Calculations with revPBE+D3(BJ) in GPAW 26.7.0 supply the lattice parameter c, minimum direct gap and mean nearest-neighbour distance of 7 crystals of space group R-3m, and the table collects the results.

| crystal | c (Å) | minimum direct gap (eV) | mean nearest-neighbour distance (Å) |
|---|---|---|---|
| K4CdP2 | 26.84 | 1.19 | 2.897 |
| CsLuS2 | 23.97 | 2.83 | 2.886 |
| RbLuS2 | 22.83 | 3.12 | 2.839 |
| KLuS2 | 21.78 | 3.15 | 2.798 |
| Cs2IF | 25.27 | 3.84 | 3.338 |
| Cs2BrF | 24.07 | 4.60 | 3.273 |
| Cs2ClF | 23.26 | 5.23 | 3.227 |

If we order the crystals by mean nearest-neighbour distance, we see that those with a larger mean nearest-neighbour distance mostly also have a larger lattice parameter c, though not in every case. Cs2BrF and K4CdP2 run against this tendency. Cs2BrF has the larger mean nearest-neighbour distance (3.273 Å against 2.897 Å), while its lattice parameter c of 24.07 Å is smaller than the 26.84 Å of K4CdP2. The two ends of the table in mean nearest-neighbour distance are Cs2IF, with 3.338 Å, and KLuS2, with 2.798 Å, the former having the largest mean nearest-neighbour distance and the latter the smallest mean nearest-neighbour distance.